Computed values of formation energy, degree of spin polarisation near the Fermi level and maximum atomic spin moment for crystals that contain nickel

The following table gives 7 crystals that contain nickel together with their formation energy, degree of spin polarisation near the Fermi level and maximum atomic spin moment, as obtained from LDA calculations run in VASP.

```
crystal	structure	formation energy (eV/atom)	degree of spin polarisation (%)	max. spin moment of an atom (μB)
CoNiGe2	P4/mmm	-0.1291	17.61	0.2
Fe2CoNiB4	Pm	-0.4868	51.87	0.5
Cs2TlNiF6	Fm-3m	-2.3904	99.98	0.9
Fe7Ni	C2/m	0.0293	8.93	2.0
Mn2Fe4CoNi	R3m	0.1191	10.69	2.1
FeCoNiPt	P2/m	-0.0240	41.26	2.7
Fe2Ni2Pd3Ir	Pmmm	0.0287	27.18	2.8
```

- If you sort the table by formation energy, you will find that a higher formation energy generally means a lower degree of spin polarisation near the Fermi level.
- Look at Mn2Fe4CoNi and Fe7Ni to see that the rule is not strict: Mn2Fe4CoNi has a higher formation energy (0.1191 eV/atom against 0.0293 eV/atom), but a higher degree of spin polarisation near the Fermi level (10.69 % against 8.93 %).
- Of all the crystals in the table, Mn2Fe4CoNi has the highest formation energy, at 0.1191 eV/atom, and Cs2TlNiF6 the lowest formation energy, at -2.3904 eV/atom.